## Distance to the site's neighbours and change in volume per atom across a set of point defects in crystals that contain tin

For this exercise we calculated the distance to the site's neighbours and change in volume per atom of 12 point defects in crystals that contain tin with GFN1-xTB, using tblite, and collected the results in the table.

```
crystal    crystal structure                                              defect  mean distance to neighbours (Å)  change in volume (%)
Si6Ge5Sn                  Cm                          Bi-doped, cell of 24 atoms                             2.69                   2.0
Mo6SnS8                  R-3                                            12.5% Se                             2.61                   1.5
Si2Ge2Sn                 R3m                          As-doped, cell of 30 atoms                             2.63                   0.5
Si5Sn3                   R3m  8.33% Sb, +1.6% biaxial strain in the (0001) plane                             2.68                   0.2
Ge7Sn3                    Cm                                            16.7% Sb                             2.72                  -0.1
SiGe2Sn3                Imm2                                              10% As                             2.62                  -0.1
Ge3Sn                   P3m1                                            11.1% Ga                             2.51                  -0.7
Si5Sn                   P2/m                          Sb-doped, cell of 24 atoms                             2.67                  -0.7
Si2Ge3Sn                P3m1                                             8.33% P                             2.47                  -1.4
GeSn                   P-3m1                                               25% P                             2.50                  -2.2
Si5Ge7Sn2               Imm2                           B-doped, cell of 28 atoms                             2.24                  -2.9
Si3Ge4Sn                  Cm                           C-doped, cell of 32 atoms                             2.05                  -4.6
```

The change in volume per atom ranges from -4.6 % for C-doped Si3Ge4Sn to 2.0 % for Bi-doped Si6Ge5Sn. Crystals with a larger change in volume per atom mostly have a larger distance to the site's neighbours as well, although this is a tendency rather than a strict rule. The tendency does not hold for Mo6SnS8 with 12.5% Se and Ge7Sn3 with 16.7% Sb. The change in volume per atom of Mo6SnS8 with 12.5% Se is larger, 1.5 % against -0.1 %, but its distance to the site's neighbours, 2.61 Å, is smaller than that of Ge7Sn3 with 16.7% Sb, 2.72 Å.